Crystals of space group Aem2 that contain tellurium: formation energy, density and lattice parameter a

We look at the formation energy, density and lattice parameter a of 6 crystals of space group Aem2 that contain tellurium. The numbers are calculated, not measured. The method is PBEsol, and the program is VASP.

| crystal | formation energy (eV/atom) | density (g/cm³) | a (Å) |
|---|---|---|---|
| ZnCdSiTe4 | -0.2128 | 5.435 | 8.879 |
| CdCu2SnTe4 | -0.1218 | 6.085 | 8.837 |
| ZnCuAgSnTe4 | -0.1450 | 6.072 | 8.786 |
| Cu2HgSnTe4 | -0.1069 | 6.731 | 8.758 |
| Cu2HgGeTe4 | -0.0362 | 6.689 | 8.617 |
| Cu2HgSiTe4 | -0.0619 | 6.553 | 8.558 |

A higher formation energy usually means a smaller lattice parameter a in this table. The link is a tendency, not an exact one. CdCu2SnTe4 and ZnCuAgSnTe4 do not fit the tendency. CdCu2SnTe4 has a higher formation energy (-0.1218 eV/atom, against -0.1450 eV/atom for ZnCuAgSnTe4). Its lattice parameter a is larger all the same (8.837 Å, against 8.786 Å). The mean lattice parameter a is 8.644 Å for the 3 crystals that contain mercury. It is 8.834 Å for the others. ZnCdSiTe4 has the largest lattice parameter a here, 8.879 Å. Cu2HgSiTe4 has the smallest, 8.558 Å.